Below are effective electron mass, density, volume per atom and band gap of 21 crystals that contain nitrogen, calculated with AM05 using VASP.

| crystal | electron mass (mₑ) | density (g/cm³) | volume per atom (Å³) | band gap (eV) |
|---|---|---|---|---|
| Y2In3N5 (R-3m) | 0.157 | 7.4 | 13.2 | 1.2 |
| Y2ScInN4 (P2/m) | 0.263 | 6.2 | 13.1 | 0.7 |
| AlGaIn2N4 (Cm) | 0.098 | 6.0 | 13.1 | 0.6 |
| AlIn2N3 (P3m1) | 0.068 | 6.0 | 13.8 | 0.4 |
| ScAlInN3 (P3m1) | 0.523 | 5.9 | 10.7 | 1.6 |
| Sn3N4 (P31c) | 0.102 | 5.7 | 17.0 | 0.3 |
| Y2AlGa3N6 (Cm) | 0.292 | 5.3 | 13.0 | 1.7 |
| Ge3N4 (P31c) | 0.245 | 5.1 | 12.8 | 2.0 |
| CsYCdN2 (P-4m2) | 0.238 | 5.0 | 24.3 | 0.3 |
| ScAl2GaN4 (P4/mmm) | 0.206 | 5.0 | 9.4 | 0.7 |
| GaAl3N4 (P-43m) | 0.426 | 4.0 | 10.7 | 3.3 |
| Sc3GaN4 (P-43m) | 0.363 | 4.0 | 13.5 | 2.0 |
| B3PN2 (I-4m2) | 0.411 | 3.3 | 7.6 | 1.1 |
| AlBN2 (P3m1) | 0.492 | 3.3 | 8.2 | 4.1 |
| B3PN2 (Imm2) | 0.285 | 3.3 | 7.6 | 0.4 |
| ScAl4BN6 (P3m1) | 0.756 | 3.3 | 10.3 | 2.4 |
| CaGeN2 (R-3m) | 0.293 | 3.3 | 17.6 | 0.8 |
| AlN (wurtzite) | 0.304 | 3.3 | 10.5 | 4.2 |
| AlB2PN2 (I-4m2) | 0.334 | 3.2 | 9.3 | 0.8 |
| B3P2N (Imm2) | 0.382 | 3.2 | 9.5 | 0.6 |
| Si3N4 (P31c) | 0.692 | 3.2 | 10.5 | 4.6 |

As a rule, the entries with a larger effective electron mass are also those with a larger band gap. The trend does not hold for B3P2N and Ge3N4. Although the effective electron mass of B3P2N is larger (0.382 mₑ versus 0.245 mₑ), its band gap is smaller (0.6 eV versus 2.0 eV). Likewise, ScAlInN3 has a larger effective electron mass than AlN, 0.523 mₑ compared with 0.304 mₑ, while its band gap is smaller, with 1.6 eV for ScAlInN3 and 4.2 eV for AlN. Averaged over the 6 crystals that contain boron, the effective electron mass is 0.443 mₑ. The remaining crystals average 0.285 mₑ. ScAl4BN6 and AlIn2N3 mark the two ends of the range in effective electron mass, with 0.756 mₑ and 0.068 mₑ.